The table lists mean nearest-neighbour distance, minimum direct gap and formation energy for 11 crystals of three elements, calculated with PBEsol in GPAW 26.7.0.

```
crystal   structure  mean nearest-neighbour distance (Å)  minimum direct gap (eV)  formation energy (eV/atom)
Ge3Sn3N8         C2                               1.8971                      0.7                        0.08
Al5As3P2       Imm2                               2.4008                      1.3                       −0.49
CdPbS2         R-3m                               2.7733                      1.0                       −0.55
Zn5PbSe6       P3m1                               2.4773                      1.1                       −0.57
NaInS2         R-3m                               2.6913                      2.0                       −0.93
Cd2Sb2O7      Fd-3m                               2.0418                      0.7                       −1.41
Li6CdCl8      Fm-3m                               2.5737                      4.1                       −1.73
ZrGe2O6        C222                               1.7760                      4.2                       −2.12
HfPbO3         P4mm                               2.1394                      2.6                       −2.55
Ca3TiO5      I4/mcm                               2.0619                      2.9                       −2.99
ZrHfO4       P2_1/c                               2.0884                      3.7                       −3.49
```

Crystals with a higher formation energy tend to have a smaller minimum direct gap. Not every pair fits. Although the formation energy of Al5As3P2 is higher than that of Cd2Sb2O7 (−0.49 eV/atom, −1.41 eV/atom), its minimum direct gap, 1.3 eV, is larger than the 0.7 eV of Cd2Sb2O7.